### Calculated distance to the site's neighbours and change in volume per atom for point defects in crystals that contain gallium

Values of distance to the site's neighbours and change in volume per atom for 17 point defects in crystals that contain gallium follow. They were calculated with PET-OMat-S in UPET 0.3.1.

<table>
<tr><th>crystal</th><th>crystal structure</th><th>defect</th><th>mean distance to neighbours (Å)</th><th>change in volume (%)</th></tr>
<tr><td>Al3Ga4SbAs6</td><td>I-4m2</td><td>16.7% C</td><td>2.16</td><td>-8.586</td></tr>
<tr><td>AlGa4InP6</td><td>R3</td><td>Si-doped, cell of 24 atoms</td><td>2.29</td><td>-0.886</td></tr>
<tr><td>AlGa3InAs5</td><td>R3m</td><td>Fe-doped, cell of 30 atoms</td><td>2.42</td><td>-0.707</td></tr>
<tr><td>NbGaO4</td><td>P2/c</td><td>Mo-doped, cell of 48 atoms</td><td>2.00</td><td>-0.268</td></tr>
<tr><td>Ga2SbAs</td><td>R3m</td><td>Ge-doped, cell of 28 atoms</td><td>2.49</td><td>-0.165</td></tr>
<tr><td>GaP</td><td>I-4m2</td><td>12.5% Zn, +1.5% biaxial strain in the (001) plane</td><td>2.37</td><td>-0.150</td></tr>
<tr><td>GaCuS2</td><td>Cm</td><td>P-doped, −1% biaxial strain in the (10-10) plane, cell of 32 atoms</td><td>2.23</td><td>-0.043</td></tr>
<tr><td>Ga3SbAsP</td><td>P3m1</td><td>11.1% Te</td><td>2.72</td><td>0.306</td></tr>
<tr><td>Ga2In2SbAs3</td><td>R3m</td><td>Sn-doped, cell of 32 atoms</td><td>2.68</td><td>0.517</td></tr>
<tr><td>Li2AlGaO4</td><td>C2/m</td><td>Zn-doped, cell of 32 atoms</td><td>2.09</td><td>0.678</td></tr>
<tr><td>Ga4Sb3P</td><td>P-43m</td><td>8.33% Te</td><td>2.78</td><td>0.716</td></tr>
<tr><td>Ga5GeSn2</td><td>P3m1</td><td>5% As</td><td>2.80</td><td>0.717</td></tr>
<tr><td>Sc2GaInN4</td><td>P2/m</td><td>Sn-doped, cell of 32 atoms</td><td>2.26</td><td>1.675</td></tr>
<tr><td>GaIn3O6</td><td>R3</td><td>8.33% Ce</td><td>2.30</td><td>1.855</td></tr>
<tr><td>Al3Ga2In3N8</td><td>Pm</td><td>12.5% C</td><td>2.06</td><td>2.009</td></tr>
<tr><td>Ga2O3</td><td>C2/m</td><td>Ta-doped, cell of 40 atoms</td><td>1.91</td><td>3.363</td></tr>
<tr><td>GaIn4As5</td><td>Imm2</td><td>20% Sn</td><td>2.87</td><td>4.177</td></tr>
</table>

The change in volume per atom is largest for GaIn4As5 with 20% Sn (4.177 %) and smallest for Al3Ga4SbAs6 with 16.7% C (-8.586 %). No clear link between distance to the site's neighbours and change in volume per atom appears in these data.